# Crystals of space group P3_121: band gap and volume per atom

Using GPAW with PBEsol, we computed the band gap and volume per atom of 6 crystals of space group P3_121. The table summarizes the results.

| crystal | band gap (eV) | volume per atom (Å³) |
|---|---|---|
| CdSe | 0.19 | 24.36 |
| In2O3 | 0.32 | 12.17 |
| SiS2 | 2.21 | 21.07 |
| AlNO4 | 5.52 | 9.83 |
| CO2 | 6.13 | 7.14 |
| B2O3 | 6.38 | 9.07 |

- Of all entries, CdSe has the largest volume per atom, at 24.36 Å³, and CO2 the smallest, at 7.14 Å³.
- Broadly, a larger volume per atom goes with a smaller band gap in this set.
- Compare SiS2 and In2O3: SiS2 has the larger volume per atom, 21.07 Å³ against 12.17 Å³, yet its band gap of 2.21 eV is larger than the 0.32 eV found for In2O3.

With PBEsol, calculated band gaps tend to fall below the measured values.